Survey of isotopically pure lattice thermal conductivity at 300 K, density and band gap in crystals that contain selenium

Here are 15 crystals that contain selenium with their isotopically pure lattice thermal conductivity at 300 K, density and band gap. Every value was computed with r2SCAN, and the runs were done in the unnamed code.

| crystal | structure | lattice thermal conductivity at 300 K, single isotopes (W/(m K)) | density (g/cm³) | band gap (eV) |
|---|---|---|---|---|
| Ga2Se3 | I4_1md | 2.78 | 4.4 | 2.29 |
| MgCd2SeS2 | Imm2 | 8.23 | 4.2 | 2.07 |
| MgCdSeS | Pmm2 | 9.77 | 4.0 | 2.17 |
| CuPSe | Pnma | 6.74 | 5.0 | 0.00 |
| CuGeAsSe | R3m | 14.31 | 5.5 | 0.00 |
| Cd3Se2S | P3m1 | 6.29 | 5.3 | 1.12 |
| Mg2Zn3SeS4 | I-4m2 | 14.59 | 3.5 | 2.96 |
| Ga2Se3 | Imm2 | 7.89 | 4.9 | 1.07 |
| Cu2AgSbSe4 | I-42m | 1.39 | 5.8 | 0.00 |
| Mg4Te3Se | P-4m2 | 12.35 | 3.7 | 2.80 |
| MgPb2SeS2 | P-3m1 | 0.87 | 6.6 | 0.63 |
| Cd3HgSe4 | P3m1 | 1.87 | 6.1 | 0.48 |
| ZnCd2SeS2 | Imm2 | 9.48 | 4.9 | 1.58 |
| Zn5TeSeS3 | R3m | 10.13 | 4.8 | 0.75 |
| ZnCd5Te4Se2 | P3m1 | 3.89 | 5.6 | 0.75 |

The isotopically pure lattice thermal conductivity at 300 K and the density pull in opposite directions. A higher isotopically pure lattice thermal conductivity at 300 K usually means a lower density. Compare CuGeAsSe with Ga2Se3 (I4_1md): the isotopically pure lattice thermal conductivity at 300 K is higher for CuGeAsSe (14.31 W/(m K) against 2.78 W/(m K)), while the density is higher (5.5 g/cm³ against 4.4 g/cm³). At the top of the range, the isotopically pure lattice thermal conductivity at 300 K of Mg2Zn3SeS4 is highest, at 14.59 W/(m K). At the bottom sits MgPb2SeS2, with 0.87 W/(m K). Take CuGeAsSe and Mg2Zn3SeS4. Their isotopically pure lattice thermal conductivity at 300 K is almost the same, 14.31 W/(m K) and 14.59 W/(m K), but the density comes out clearly different, 5.5 g/cm³ and 3.5 g/cm³.